We calculated the volume per atom and Young's modulus of 19 crystals that contain selenium with Stillinger-Weber. The runs were done in LAMMPS 22 Jul 2025. The table below collects the results. The mean atomic mass is not a computed result. It follows directly from the chemical formula.

| crystal | structure | mean atomic mass (u) | volume per atom (Å³) | Young's modulus (GPa) |
|---|---|---|---|---|
| Zn8TeSe2S5 | Pm | 60.6 | 21.8 | 89.51 |
| Zn5TeSeS3 | C222 | 63.0 | 22.1 | 76.10 |
| ZnCd3SeS3 | Amm2 | 72.2 | 24.3 | 98.23 |
| Zn4TeSe2S | Ama2 | 72.4 | 23.5 | 86.65 |
| Zn3TeSeS | Cm | 72.5 | 23.8 | 90.49 |
| Zn5Te2Se2S | Cm | 77.2 | 24.5 | 88.78 |
| Cd12TeSeS10 | P1 | 78.2 | 25.8 | 93.47 |
| Zn2CdHgSe2S2 | Pm | 83.2 | 23.8 | 80.63 |
| Cd3Se2S | I-4m2 | 87.9 | 26.7 | 85.34 |
| Zn3HgSe4 | Pm | 89.1 | 24.0 | 69.37 |
| Zn2Cd2TeSe3 | Pmm2 | 90.0 | 26.6 | 75.46 |
| Zn5Te4Se | I-4 | 91.6 | 27.2 | 65.17 |
| Cd3Hg2SeS4 | I-4m2 | 94.6 | 25.5 | 81.53 |
| Cd3TeSeS | Pmm2 | 96.0 | 28.6 | 72.06 |
| Cd3Hg3Se2S4 | Cm | 102.1 | 25.9 | 76.03 |
| Hg7Se2S5 | R3m | 123.0 | 25.9 | 60.20 |
| Hg2SeS | Cm | 128.1 | 26.6 | 57.05 |
| CdHgTeSe | I-4m2 | 129.9 | 30.8 | 52.48 |
| Hg6Te2Se3S | P3m1 | 144.0 | 29.3 | 44.94 |

The Young's modulus spans from 44.94 GPa for Hg6Te2Se3S to 98.23 GPa for ZnCd3SeS3. A higher mean atomic mass usually goes with a lower Young's modulus in this set. Cd12TeSeS10 and Zn5TeSeS3 form an exception. Cd12TeSeS10 leads in mean atomic mass, with 78.2 u against 63.0 u. Its Young's modulus is higher nonetheless, with 93.47 GPa against 76.10 GPa. For the 8 crystals that contain mercury, the Young's modulus averages 65.28 GPa. For the others, it averages 83.75 GPa.